The following table gives the band gap on the k-point mesh and maximum atomic spin moment for 6 crystals that contain thallium. These values come from r2SCAN calculations carried out in VASP. The calculations start from structures previously relaxed with PBE+U. A gap below 0.1 eV counts as zero. The column of mean atomic mass is determined by the formula, not by the calculations.

```
crystal               gap on the k-point mesh (eV)  mean atomic mass (u)  max. spin moment of an atom (μB)
HfTlNiF7 (Cmcm)                                3.1                    57                               1.8
V2TlAgO6 (C2/c)                                2.1                    51                               0.0
AlTl2CoF7 (Imma)                               2.0                    57                               2.8
NaMnTl2O3 (P4_2/mnm)                           1.0                    76                               3.6
TlFeSi2O6 (C222)                               0.9                    41                               4.1
MnTl3Ag2F9 (Pmc2_1)                            0.9                    70                               2.9
```

Where the maximum atomic spin moment is larger, the band gap on the k-point mesh is usually smaller. Compared with V2TlAgO6, HfTlNiF7 has a larger maximum atomic spin moment (1.8 μB against 0.0 μB) but a larger band gap on the k-point mesh (3.1 eV against 2.1 eV), contrary to the trend.